# Computed densities of states near the Fermi level for crystals that contain rhenium

Using GPAW, the densities of states near the Fermi level were calculated at the PBE level for 9 crystals that contain rhenium, and the values are summarised in the following table. The geometries were taken from earlier relaxations performed with rev-vdW-DF2. The mean atomic mass is not a calculated quantity but follows directly from the chemical formula.

| crystal | structure | DOS within 0.2 eV of the Fermi level (states/eV per atom) | mean atomic mass (u) |
|---|---|---|---|
| ReSnTe4 | P-6m2 | 0.68 | 136 |
| TiReTe4 | P-6m2 | 0.69 | 124 |
| ReWTe2S2 | P-6m2 | 0.31 | 115 |
| ReSnTe2S2 | P-6m2 | 0.54 | 104 |
| ReSnSe4 | P-6m2 | 0.55 | 103 |
| HfReSe2S2 | P-6m2 | 0.40 | 98 |
| PtReS4 | P2/m | 0.55 | 85 |
| PtReSnS6 | P3m1 | 0.26 | 77 |
| TiReS4 | P-6m2 | 0.71 | 60 |

The data show no consistent trend linking the density of states near the Fermi level to the mean atomic mass.